**Computed band gap and formation energy of crystals that contain barium**

The table contains 10 crystals that contain barium together with their band gap and formation energy, which were calculated with LDA in GPAW 26.7.0.

```
crystal	structure	band gap (eV)	formation energy (eV/atom)
Ba2SbPSe6	Fm-3m	0.00	-0.80
BaHfPt2	Amm2	0.00	-0.57
Ba3Sr3SnPbO2	P-4m2	0.00	-1.61
Ba2AgAuAs2	P-6m2	0.00	-0.88
BaPd	Cmcm	0.00	-0.50
BaLiSb	P6_3/mmc	0.48	-0.99
BaLiP	P-62m	0.59	-0.91
Ba2TiSnO6	P4/mmm	2.60	-3.03
BaZrO3	cubic perovskite	3.17	-3.68
Ba2TiSi2O8	P4bm	4.05	-3.31
```

The mean band gap was 2.46 eV for the 4 crystals that contain oxygen and 0.18 eV for the remaining ones. When the crystals were compared, those with a higher formation energy mostly had a smaller band gap. The trend was broken by BaLiP and Ba3Sr3SnPbO2: although the formation energy of BaLiP (−0.91 eV/atom) was higher than that of Ba3Sr3SnPbO2 (−1.61 eV/atom), its band gap (0.59 eV) was larger than that of Ba3Sr3SnPbO2 (0.00 eV).